# Results for crystals of three elements: formation energy and density of states near the Fermi level

For 8 crystals of three elements, formation energy and density of states near the Fermi level were calculated with optPBE-vdW using VASP. The results are given below.

```
crystal   structure  formation energy (eV/atom)  DOS within 0.2 eV of the Fermi level (states/eV per atom)
TiTa3N2        P3m1                       −1.03                                                        0.4
Pd6SiGe2      P-62m                       −0.54                                                        0.2
BaCuSn3        I4mm                       −0.42                                                        0.3
SrCuO2       P4/mmm                       −1.95                                                        0.2
Ta3NbN2        P3m1                       −0.87                                                        0.4
Ti5Se3S          Cm                       −1.14                                                        0.8
Ta3VN2         P3m1                       −0.86                                                        0.5
BaCuGe3        I4mm                       −0.37                                                        0.3
```

Sorting the entries by density of states near the Fermi level does not produce any recognizable order in formation energy. Formation energy ranges from −1.95 eV/atom for SrCuO2 to −0.37 eV/atom for BaCuGe3.